### Calculated elastic constant C33, elastic constant C13, density and mean nearest-neighbour distance of crystals of three elements

The table lists elastic constant C33, elastic constant C13, density and mean nearest-neighbour distance for 10 crystals of three elements. All values were calculated with r2SCAN in the unnamed plane-wave code.

| crystal | C33 (GPa) | C13 (GPa) | density (g/cm³) | mean nearest-neighbour distance (Å) |
|---|---|---|---|---|
| Ta2WN3 (R32) | 797.3 | 206.49 | 15.406 | 2.21 |
| HfNb3N4 (P-6m2) | 651.0 | 152.09 | 9.801 | 2.21 |
| HfV3N4 (P4/mmm) | 541.5 | 145.97 | 8.412 | 2.03 |
| TiGa2Ag (I-4m2) | 150.3 | 76.75 | 7.540 | 2.73 |
| Al2SbAs (P-4m2) | 99.1 | 46.68 | 3.995 | 2.54 |
| SnPb2S3 (P-3m1) | 85.8 | 43.85 | 6.709 | 2.95 |
| MgZn2Te3 (P3m1) | 83.9 | 26.58 | 4.921 | 2.67 |
| CoPtBr6 (R-3) | 75.6 | 28.78 | 6.030 | 2.52 |
| LiNbBr3 (P6_3/mmc) | 48.1 | 10.43 | 3.421 | 2.51 |
| KClO3 (R3m) | 16.8 | 15.13 | 2.514 | 1.77 |

Where the elastic constant C33 is higher, the elastic constant C13 is usually higher as well. The trend is not followed by MgZn2Te3 and CoPtBr6. The elastic constant C33 of MgZn2Te3 is higher (83.9 GPa, against 75.6 GPa for CoPtBr6), while the elastic constant C13 of MgZn2Te3, at 26.58 GPa, is lower than the 28.78 GPa of CoPtBr6.